### Crystals of two elements compared by Poisson's ratio and bulk modulus

Here we compare 13 crystals of two elements by their Poisson's ratio and bulk modulus. All values come from calculations with PET-OMat-S in UPET.

```
crystal,structure,Poisson's ratio,bulk modulus (GPa)
YTl3,Cu3Au type,0.33,44.5
Ge2Sn3,P4/mbm,0.39,49.1
YGa3,Cu3Au type,0.27,60.5
MgSe,rock salt,0.23,63.0
Si3P4,P-43m,0.18,71.0
ThGa,Cmcm,0.30,75.8
Pt2Sn3,P6_3/mmc,0.38,102.8
NbAs2,C2/m,0.24,110.2
HfNb,P2_1/m,0.39,116.7
Pt3Pb,Cu3Au type,0.39,173.1
VCo2,Immm,0.34,192.2
Al3Rh5,Cmmm,0.32,196.6
HfIr2,cubic Laves,0.33,248.9
```

Across the table, the Poisson's ratio and the bulk modulus vary without any evident connection.